Elastic constant C13, volume per atom, elastic constant C44 and formation energy of crystals of two elements

Here we compare 11 crystals of two elements by their elastic constant C13, volume per atom, elastic constant C44 and formation energy. All values come from calculations with PET-OMat-S in UPET.

```json
[
  {"crystal": "TaSe4 (P4/mcc)", "C13 (GPa)": 12, "volume per atom (Å³)": 22.85, "C44 (GPa)": 26.6, "formation energy (eV/atom)": -0.5165},
  {"crystal": "Ge3Pb (P6_3mc)", "C13 (GPa)": 24, "volume per atom (Å³)": 28.66, "C44 (GPa)": 22.3, "formation energy (eV/atom)": 0.1840},
  {"crystal": "Ge13Pb3 (P3m1)", "C13 (GPa)": 26, "volume per atom (Å³)": 27.44, "C44 (GPa)": 22.6, "formation energy (eV/atom)": 0.1513},
  {"crystal": "InP (wurtzite)", "C13 (GPa)": 28, "volume per atom (Å³)": 26.45, "C44 (GPa)": 26.9, "formation energy (eV/atom)": -0.2300},
  {"crystal": "Fe5Ni (P-6m2)", "C13 (GPa)": 37, "volume per atom (Å³)": 10.42, "C44 (GPa)": 99.7, "formation energy (eV/atom)": 0.0532},
  {"crystal": "LiCu2 (CdI2 type)", "C13 (GPa)": 42, "volume per atom (Å³)": 12.18, "C44 (GPa)": 21.2, "formation energy (eV/atom)": -0.0185},
  {"crystal": "Ni3Pd (P-3m1)", "C13 (GPa)": 124, "volume per atom (Å³)": 12.13, "C44 (GPa)": 44.8, "formation energy (eV/atom)": 0.0972},
  {"crystal": "NiW (R-3m)", "C13 (GPa)": 131, "volume per atom (Å³)": 13.82, "C44 (GPa)": 67.3, "formation energy (eV/atom)": 0.2463},
  {"crystal": "Fe2Ni (I4/mmm)", "C13 (GPa)": 132, "volume per atom (Å³)": 11.40, "C44 (GPa)": 76.6, "formation energy (eV/atom)": -0.0165},
  {"crystal": "Fe2Pd3 (I4/mmm)", "C13 (GPa)": 145, "volume per atom (Å³)": 14.46, "C44 (GPa)": 75.0, "formation energy (eV/atom)": -0.0305},
  {"crystal": "NiPt (P4/mmm)", "C13 (GPa)": 171, "volume per atom (Å³)": 13.32, "C44 (GPa)": 111.6, "formation energy (eV/atom)": -0.0987}
]
```

The lowest elastic constant C13 belongs to TaSe4 (12 GPa), the highest elastic constant C13 to NiPt (171 GPa). When we move to crystals whose elastic constant C44 is higher, the elastic constant C13 mostly becomes higher too. TaSe4 runs against this tendency: its elastic constant C44 is higher than that of LiCu2 (26.6 GPa against 21.2 GPa), yet its elastic constant C13 is lower (12 GPa against 42 GPa). Compare Fe5Ni with NiW as well. Here the higher elastic constant C44 belongs to Fe5Ni (99.7 GPa, while NiW has 67.3 GPa), and still Fe5Ni shows a lower elastic constant C13, namely 37 GPa against 131 GPa. The 5 crystals that contain nickel have a mean elastic constant C13 of 119 GPa, the others a mean of 46 GPa.